Calculated band gap, ionisation energy and electron affinity for films with (100) faces that contain nitrogen

This table covers 9 films with (100) faces that contain nitrogen. Its columns hold the band gap, ionisation energy and electron affinity, which we obtain from PBE calculations in GPAW. The calculations start from crystal structures that PBEsol has already relaxed.

| crystal | crystal structure | film | band gap (eV) | ionisation energy (eV) | electron affinity (eV) |
|---|---|---|---|---|---|
| CsCNO(100) | Pnma | 11.7 Å | 4.394 | 5.8 | 1.41 |
| MgSiN2(100) | Pna2_1 | 13.2 Å | 2.292 | 4.8 | 2.50 |
| Si2CN4(100) | Aea2 | 11.0 Å | 3.683 | 6.4 | 2.70 |
| Y2Si3N4O3(100) | P-42_1m | 7.6 Å | 1.411 | 4.4 | 2.99 |
| Zn2NCl(100) | Pna2_1 | 9.1 Å | 1.850 | 5.7 | 3.84 |
| AlGaInN3(100) | P2_1 | 9.8 Å | 1.398 | 5.4 | 4.02 |
| ZnGeN2(100) | Pna2_1 | 8.2 Å | 1.208 | 5.5 | 4.30 |
| Al2Ga2P2NCl3(100) | – | 10 Å, N at the surface | 2.202 | 6.5 | 4.30 |
| AlGa2P2N(100) | Imm2 | 5.4 Å | 0.202 | 5.0 | 4.78 |

The band gap ranges from 0.202 eV for AlGa2P2N(100) to 4.394 eV for CsCNO(100). Crystals with a larger electron affinity mostly have a smaller band gap. The tendency fails for Al2Ga2P2NCl3(100) against Y2Si3N4O3(100): the electron affinity of Al2Ga2P2NCl3(100) is larger (4.30 eV versus 2.99 eV), and still its band gap is larger (2.202 eV versus 1.411 eV). If we take the 3 crystals that contain gallium, their band gap averages 1.267 eV. The rest average 2.473 eV.